Calculations with VASP at the r2SCAN level have now been completed for 13 crystals of four elements, and the table gives their band gaps. Before these calculations, all structures were relaxed with PBEsol. The mean atomic mass is not a calculated result but follows from the formula.

| crystal | structure | band gap (eV) | mean atomic mass (u) |
|---|---|---|---|
| Mg2BeB2O6 | Pnn2 | 6.6 | 15.93 |
| Na4TeSeO6 | P3 | 3.9 | 32.88 |
| Mg3NiSi2O8 | Pmc2_1 | 3.1 | 22.55 |
| CdPbTe2O6 | Pm | 2.2 | 67.08 |
| LaSc2FeO6 | R3 | 2.0 | 38.07 |
| Ca2TiPbO6 | P4/mmm | 1.9 | 43.12 |
| Ba2TaBiO6 | Amm2 | 0.6 | 76.06 |
| InCdTeSe | P4/mmm | 0.0 | 108.45 |
| SrRu2PbO6 | I-42m | 0.0 | 59.30 |
| ZnPbTeSe | Fmmm | 0.0 | 119.79 |
| ReWTeO9 | P3m1 | 0.0 | 53.47 |
| AlCuPtRu2 | I4mm | 0.0 | 97.55 |
| GaAgSO | R3m | 0.0 | 56.41 |

Looking across the table, band gap tends to fall as mean atomic mass rises, although the trend is not strict. For Ba2TaBiO6 and ReWTeO9, things go the other way: Ba2TaBiO6 leads in mean atomic mass with 76.06 u against 53.47 u, but its band gap is larger, at 0.6 eV compared with 0.0 eV. Taking the 10 crystals that contain oxygen separately, their mean band gap is 2.0 eV, and that of the others 0.0 eV.